Net spin moments per atom of crystals that contain oxygen

Listed here are 20 crystals that contain oxygen together with their net spin moments per atom. The values were computed with revPBE in GPAW 26.7.0. The structures used were those relaxed previously with PBEsol, a separate method. The mean atomic mass in the table is not a result of the calculations. It follows directly from the chemical formula.

| crystal | net moment per atom (μB) | mean atomic mass (u) |
|---|---|---|
| Fe4TeSeO12 (Cmmm) | 0.306 | 35 |
| La2MnAlO6 (C2/m) | 0.400 | 46 |
| MnZnO2 (P3m1) | 1.239 | 38 |
| MgCoO2 (Pmc2_1) | 0.000 | 29 |
| Al2NiO4 (spinel) | 0.286 | 25 |
| NbFeSe2O2 (Cmmm) | 0.629 | 56 |
| TiFe2PbO6 (R3) | 0.000 | 46 |
| ZnNiO2 (Cm) | 0.000 | 39 |
| VAlO3 (R-3) | 0.400 | 25 |
| FeAsO3 (R3m) | 0.979 | 36 |
| FeO (P4_2/mmc) | 0.990 | 36 |
| HfVO4 (P4/mmm) | 0.167 | 49 |
| Ba3Mn2O8 (R-3m) | 0.308 | 50 |
| LaFeSb2O6 (R3) | 0.500 | 53 |
| La3Al2FeO9 (P4/mmm) | 0.153 | 45 |
| CdCo2O3 (P6_3mc) | 0.990 | 46 |
| VInO3 (R3c) | 0.398 | 43 |
| TiAl2BiO6 (R3) | 0.100 | 41 |
| CdCu2O3 (P6_3mc) | 0.171 | 48 |
| LaTiO3 (P3m1) | 0.200 | 47 |

Of the crystals listed, 3 contain titanium. Their mean net spin moment per atom is 0.100 μB, while that of the others is 0.466 μB. The net spin moment per atom does not follow the mean atomic mass in any evident way here.

Whether each of these crystals can actually be prepared is not established by such calculations. Some are known only as computed structures.